### The volume per atom, density and formation energy of crystals of space group Pmm2

Each row of the table is one of 13 crystals of space group Pmm2, with its volume per atom, density and formation energy as obtained from PET-MAD-S 1.6 calculations in UPET.

```
crystal      volume per atom (Å³)  density (g/cm³)  formation energy (eV/atom)
ZnSiSbP                    22.872              4.5                      −0.111
CsBiTeSe                   50.640              4.5                      −0.602
Cs2Pb2I3F3                 40.315              4.6                      −1.929
TiV2MoSi8                  13.256              4.9                      −0.329
In3AsP2                    26.594              5.0                      −0.374
Al2Ga2BiSb3                29.949              5.3                      −0.183
Mg2Hg2Te3S                 31.787              5.6                      −0.699
CdHgTeSe                   32.276              6.7                      −0.442
AlCu6Sn                    13.038              8.4                      −0.078
Cu6SnSb                    14.289              9.0                       0.065
HfNb2WN4                   10.661             11.8                      −1.180
Cu2AgPt                    14.065             12.7                      −0.008
TaWN2                      10.432             15.6                      −0.759
```

The highest formation energy in the table belongs to Cu6SnSb (0.065 eV/atom), and the lowest to Cs2Pb2I3F3 (−1.929 eV/atom). There is no clear connection here between the formation energy and the volume per atom. Among the crystals, 3 contain copper. Their mean formation energy is −0.007 eV/atom, compared with −0.661 eV/atom for the remaining ones.